Table of ionisation energy and minimum direct gap: sheets that contain tin

Each row below is one of 7 sheets that contain tin, with its ionisation energy and minimum direct gap as calculated by VASP using HSE06. Structure relaxation was done in an earlier step, using PBE+D3(BJ).

```json
[
  {"crystal": "SnS2", "form": "parallel, S over Sn", "ionisation energy (eV)": 7.33, "minimum direct gap (eV)": 2.429},
  {"crystal": "PtSnS4", "form": "3 layers", "ionisation energy (eV)": 6.63, "minimum direct gap (eV)": 1.907},
  {"crystal": "ZrSnS4", "form": "2 layers", "ionisation energy (eV)": 7.18, "minimum direct gap (eV)": 1.789},
  {"crystal": "Sn2SeS3", "form": "4 layers", "ionisation energy (eV)": 6.86, "minimum direct gap (eV)": 1.600},
  {"crystal": "Sn2Se3S", "form": "2 layers", "ionisation energy (eV)": 6.56, "minimum direct gap (eV)": 1.517},
  {"crystal": "HfSnSe2S2", "form": "2 layers", "ionisation energy (eV)": 6.30, "minimum direct gap (eV)": 1.083},
  {"crystal": "ZrSn3Se8", "form": "2 layers", "ionisation energy (eV)": 6.52, "minimum direct gap (eV)": 0.929}
]
```

There is a general trend in the table for the ionisation energy to be higher where the minimum direct gap is larger. The trend does not hold for PtSnS4 and ZrSnS4. PtSnS4 has a larger minimum direct gap than ZrSnS4 (1.907 eV and 1.789 eV). Its ionisation energy of 6.63 eV is still lower than the 7.18 eV of ZrSnS4. Among the crystals in the table, SnS2 has the largest minimum direct gap at 2.429 eV, and ZrSn3Se8 has the smallest at 0.929 eV. Grouping the rows helps here: the crystals that contain selenium, 4 in all, have a mean minimum direct gap of 1.282 eV, and the others have a mean of 2.042 eV.